Table of maximum shift of a host atom, defect formation energy and maximum gap near the Fermi level for point defects in crystals that contain silicon

We ran PBEsol calculations in VASP for 7 point defects in crystals that contain silicon, and the table gives their maximum shift of a host atom, defect formation energy and maximum gap near the Fermi level.

\begin{tabular}{lrrrrr}
\hline
crystal & crystal structure & defect & max. shift of a host atom (Å) & defect formation energy (eV) & max. gap near the Fermi level (eV) \\
\hline
ZrHfSi2O8 & I-4m2 & Zr-on-Si antisite (site 2 of 2), cell of 36 atoms & 0.525 & 1.62 & 4.606 \\
SiGe5N8 & Pm & Ge vacancy (site 1 of 5), cell of 27 atoms & 0.216 & 9.46 & 1.717 \\
Si4SnC5 & I-4 & Sn-on-Si antisite, cell of 30 atoms & 0.215 & 2.68 & 1.493 \\
HfSiC2 & P3m1 & Si-on-Hf antisite (site 2 of 3), cell of 36 atoms & 0.327 & 0.43 & 0.858 \\
ZnSiAs2 & I2\_12\_12\_1 & Zn-on-Si antisite, −1\% biaxial strain in the (100) plane, cell of 32 atoms & 0.102 & 0.99 & 0.829 \\
Si5Ge2 & Imm2 & Si-on-Ge antisite (site 3 of 4), cell of 28 atoms & 0.033 & 0.01 & 0.331 \\
SiC & P3m1 & Si interstitial, cell of 41 atoms & 0.190 & 9.01 & 0.239 \\
\hline
\end{tabular}

There is a tendency for the maximum gap near the Fermi level to be larger in crystals whose maximum shift of a host atom is larger. Compare the Si-on-Hf antisite in HfSiC2 with the Ge vacancy in SiGe5N8. With 0.327 Å, the Si-on-Hf antisite in HfSiC2 has a larger maximum shift of a host atom than the Ge vacancy in SiGe5N8 (0.216 Å), and still its maximum gap near the Fermi level of 0.858 eV is smaller than that of the Ge vacancy in SiGe5N8, which is 1.717 eV. The maximum gap near the Fermi level ranges from 0.239 eV for the Si interstitial in SiC up to 4.606 eV for the Zr-on-Si antisite in ZrHfSi2O8. Here the defects carry no charge, and their energies refer to exchange of atoms with the pure elements.